## Crystals that contain hafnium and their calculated mean nearest-neighbour distances

We computed the mean nearest-neighbour distances of 15 crystals that contain hafnium with r2SCAN in VASP. The values are listed below. No calculation is needed for the mean atomic mass, which follows from the formula.

| crystal | mean atomic mass (u) | mean nearest-neighbour distance (Å) |
|---|---|---|
| Hf5Ga3 (P6_3/mcm) | 138 | 2.751 |
| HfWCN (R3m) | 97 | 2.195 |
| SrHfSb2S2 (P4mm) | 96 | 2.750 |
| Hf3VN4 (Imm2) | 80 | 2.190 |
| Hf3Nb2C2N3 (Imm2) | 79 | 2.244 |
| Zr2Hf2CN3 (C2/m) | 74 | 2.271 |
| ZrHfCo4Si4 (P4/mmm) | 62 | 2.349 |
| HfSnO4 (P-4m2) | 60 | 2.030 |
| ZrHfTiN3 (P2/m) | 60 | 2.205 |
| HfTiTaO6 (Imm2) | 56 | 2.109 |
| HfTi2NiSi4 (Pm) | 56 | 2.412 |
| ZrHfO4 (P-42_1m) | 56 | 2.084 |
| HfTi3N4 (R-3m) | 47 | 2.149 |
| Zr6HfMoO16 (I222) | 45 | 2.053 |
| HfV3O8 (C2/m) | 38 | 1.930 |

In most cases, a larger mean nearest-neighbour distance goes together with a higher mean atomic mass. HfTi2NiSi4 is an exception to this trend: its mean nearest-neighbour distance is larger than that of Hf3VN4 (2.412 Å against 2.190 Å), yet its mean atomic mass is lower (56 u against 80 u). Hf5Ga3 and SrHfSb2S2 have nearly the same mean nearest-neighbour distance (2.751 Å and 2.750 Å), but their mean atomic mass differs clearly: 138 u for Hf5Ga3 and 96 u for SrHfSb2S2. Not all of these crystals are necessarily possible to make. Calculations like these cannot settle that, and some are known only on paper.